**Computed maximum shift of a host atom and maximum atomic spin moment: point defects in crystals that contain cobalt**

Listed below are 9 point defects in crystals that contain cobalt together with their maximum shift of a host atom and maximum atomic spin moment. All values were calculated with PBEsol using VASP 6.6.1.

| crystal | crystal structure | defect | max. shift of a host atom (Å) | max. spin moment of an atom (μB) |
|---|---|---|---|---|
| MnCoNi6 | P4/mmm | Co vacancy, cell of 31 atoms | 0.017 | 3.19 |
| Co2NiPt | P4/mmm | Co-on-Ni antisite, cell of 32 atoms | 0.009 | 1.77 |
| CoNi3 | Cu3Au type | Ni vacancy, cell of 31 atoms | 0.042 | 1.74 |
| Co | fcc | N interstitial, cell of 28 atoms | 0.085 | 1.71 |
| Li3VCo2O6 | C2/m | Li vacancy (site 2 of 2), cell of 23 atoms | 0.093 | 1.26 |
| CoNi3Si8 | I4/mmm | Co-on-Si antisite, cell of 24 atoms | 0.149 | 0.99 |
| Co2Sb | P4/nmm | O interstitial, cell of 25 atoms | 0.196 | 0.92 |
| Al2CoAg | P4/mmm | Al-on-Co antisite, −2.4% biaxial strain in the (001) plane, cell of 32 atoms | 0.133 | 0.34 |
| TiCoSb | half-Heusler | Ti-on-Sb antisite, cell of 24 atoms | 0.104 | 0.22 |

For the Co vacancy in MnCoNi6, a maximum atomic spin moment of 3.19 μB is calculated, which is the largest in the table. The smallest maximum atomic spin moment is that of the Ti-on-Sb antisite in TiCoSb, 0.22 μB. Crystals with a larger maximum atomic spin moment tend to have a smaller maximum shift of a host atom. This does not hold for every pair. The Co-on-Si antisite in CoNi3Si8 has a larger maximum atomic spin moment than the Ti-on-Sb antisite in TiCoSb (0.99 μB against 0.22 μB), but a larger maximum shift of a host atom (0.149 Å against 0.104 Å). Among the listed crystals, 4 contain nickel. Their mean maximum atomic spin moment is 1.92 μB, against 0.89 μB for the others.